The density, volume per atom and formation energy shown in the table for 10 crystals of space group P2/m are not measured but computed, using PBE as implemented in GPAW 26.7.0. Mean atomic mass is included for comparison, but it comes from the formula and not from the calculations.

| crystal | density (g/cm³) | mean atomic mass (u) | volume per atom (Å³) | formation energy (eV/atom) |
|---|---|---|---|---|
| CaLuAl4Ge4 | 4.807 | 61.3 | 21.19 | −0.3610 |
| AlAgPt2W12 | 17.785 | 170.7 | 15.94 | 0.1303 |
| WMo7 | 11.231 | 106.9 | 15.81 | −0.0019 |
| TiPd2PtGe2 | 10.600 | 100.2 | 15.69 | −0.4381 |
| Ti3MoSi8 | 4.542 | 38.7 | 14.14 | −0.4000 |
| VW2MoSi8 | 7.575 | 61.6 | 13.50 | −0.3957 |
| ZrHfTi2N4 | 8.098 | 52.7 | 10.80 | −1.6755 |
| HfTi2TaN4 | 10.127 | 63.9 | 10.48 | −1.4815 |
| Ti2TaNbN4 | 8.667 | 53.2 | 10.19 | −1.3343 |
| VCrW2N4 | 11.655 | 65.8 | 9.38 | −0.4629 |

The two ends of the table in volume per atom are CaLuAl4Ge4, with 21.19 Å³, and VCrW2N4, with 9.38 Å³, the former having the largest volume per atom and the latter the smallest volume per atom. The table suggests that the formation energy follows the volume per atom in the same direction, so that a larger volume per atom generally goes along with a higher formation energy. ZrHfTi2N4 and VCrW2N4 run against this tendency. ZrHfTi2N4 has the larger volume per atom (10.80 Å³ against 9.38 Å³), while its formation energy of −1.6755 eV/atom is lower than the −0.4629 eV/atom of VCrW2N4. A further exception is TiPd2PtGe2: its volume per atom of 15.69 Å³ is larger than the 13.50 Å³ of VW2MoSi8, yet its formation energy, −0.4381 eV/atom, is lower than that of VW2MoSi8, −0.3957 eV/atom. Whether all of these crystals can be made is not something calculations of this kind can show, and a number of them exist only on paper.